Calculations with PBEsol+D3(BJ) in GPAW supplied the band gaps of the 10 crystals that contain antimony shown in the table. The geometries used here come from an earlier relaxation with r2SCAN. The column for mean atomic mass reflects only the formula of each crystal, not any calculated property.

| crystal | structure | band gap (eV) | mean atomic mass (u) |
|---|---|---|---|
| NaSbS2 | C2/c | 0.83 | 52 |
| GaHgSbSe | R3m | 0.00 | 118 |
| Al8Sb3As3P2 | P3m1 | 0.17 | 54 |
| Li6BiSb | P4/mmm | 0.42 | 47 |
| In6SbAsP4 | C222 | 0.00 | 84 |
| AlIn2SbN2 | P3m1 | 0.00 | 68 |
| NaSbS2 | C2/m | 0.34 | 52 |
| Al2In2Sb3As | Pmm2 | 0.27 | 90 |
| In2SbAs | P3m1 | 0.00 | 107 |
| Al3GaSb2As2 | Pm | 0.32 | 68 |

A mean band gap of 0.07 eV applies to the 4 crystals that contain indium, while the rest average 0.35 eV. As the mean atomic mass increases, the band gap tends to decrease. One departure from the trend concerns Al2In2Sb3As and AlIn2SbN2. The mean atomic mass is 90 u for Al2In2Sb3As and 68 u for AlIn2SbN2, while the band gap is 0.27 eV and 0.00 eV respectively, so the band gap of Al2In2Sb3As is larger.

Calculations with PBEsol+D3(BJ) generally yield band gaps smaller than those found in experiment. These calculations do not show whether every crystal listed can actually be made. Some are known only on paper.